**Computed effective electron mass, minimum direct gap and effective hole mass in crystals that contain oxygen**

The following 9 crystals that contain oxygen are listed with their effective electron mass, minimum direct gap and effective hole mass, as calculated with r2SCAN in the program GPAW 26.7.0. Unlike the other columns, the mean atomic mass is not calculated but taken from the formula of each crystal.

| crystal | structure | electron mass (mₑ) | minimum direct gap (eV) | mean atomic mass (u) | hole mass (mₑ) |
|---|---|---|---|---|---|
| Ba4Hf5PbO15 | P4/mmm | 1.0 | 4.075 | 75.6 | 1.75 |
| PbZrO3 | I4/m | 0.4 | 2.740 | 69.3 | 1.12 |
| PbZrO3 | Amm2 | 0.4 | 3.323 | 69.3 | 0.61 |
| WSnO4 | Pnna | 2.7 | 1.365 | 61.1 | 1.85 |
| ZrAl2PbO6 | I-42m | 1.0 | 3.098 | 44.8 | 0.77 |
| Sr2ZrTiO6 | Fm-3m | 0.6 | 2.925 | 41.0 | 1.25 |
| ZrSi2GeO8 | C2/m | 1.2 | 3.697 | 29.0 | 1.53 |
| B3AsO6 | C2 | 1.3 | 5.467 | 20.3 | 3.31 |
| BeO | wurtzite | 0.6 | 8.339 | 12.5 | 1.04 |

A mean effective electron mass of 0.7 mₑ is found for the 5 crystals that contain zirconium, against 1.4 mₑ for all other entries. On the whole, the effective hole mass and the effective electron mass rise together: where the effective hole mass is larger, the effective electron mass is mostly larger too. One counterexample is PbZrO3 (I4/m), whose effective hole mass of 1.12 mₑ is larger than that of ZrAl2PbO6 (0.77 mₑ), although its effective electron mass, 0.4 mₑ, is smaller than the 1.0 mₑ of ZrAl2PbO6.